Listed below are 8 zinc-doped crystals that contain tellurium together with their distance to the site's neighbours and maximum gap near the Fermi level, as calculated with HSE06 using the unnamed plane-wave code.

| crystal | crystal structure | defect | mean distance to neighbours (Å) | max. gap near the Fermi level (eV) |
|---|---|---|---|---|
| Ga2TeSe2 | I4_1md | Zn-doped, cell of 40 atoms | 2.5286 | 2.177 |
| GaCd2AgTe4 | I-42m | Zn-doped, cell of 32 atoms | 2.6567 | 1.362 |
| GaCuTe2 | I-42d | Zn-doped, cell of 32 atoms | 2.6438 | 1.324 |
| In4CuAg3Te8 | P-4 | Zn-doped, cell of 32 atoms | 2.6727 | 1.027 |
| Cu2HgSiTe4 | I-42m | Zn-doped, cell of 40 atoms | 2.7032 | 0.964 |
| Ag2HgSiTe2Se2 | C2 | Zn-doped, cell of 32 atoms | 2.6556 | 0.919 |
| InCuTe2 | I-42d | Zn-doped, cell of 32 atoms | 2.6820 | 0.894 |
| MgAg2SnTe4 | I-42m | Zn-doped, cell of 40 atoms | 2.7066 | 0.824 |

The maximum gap near the Fermi level ranges from 0.824 eV for Zn-doped MgAg2SnTe4 to 2.177 eV for Zn-doped Ga2TeSe2. The maximum gap near the Fermi level and the distance to the site's neighbours tend to move in opposite directions: where the maximum gap near the Fermi level is larger, the distance to the site's neighbours is mostly smaller. The comparison of Zn-doped In4CuAg3Te8 with Zn-doped Ag2HgSiTe2Se2 departs from the trend: the maximum gap near the Fermi level is 1.027 eV for Zn-doped In4CuAg3Te8 and 0.919 eV for Zn-doped Ag2HgSiTe2Se2, but the distance to the site's neighbours is 2.6727 Å and 2.6556 Å, so Zn-doped In4CuAg3Te8 has the larger value. Splitting the table by whether the crystals contain gallium gives a mean maximum gap near the Fermi level of 1.621 eV for those 3 and 0.926 eV for the rest.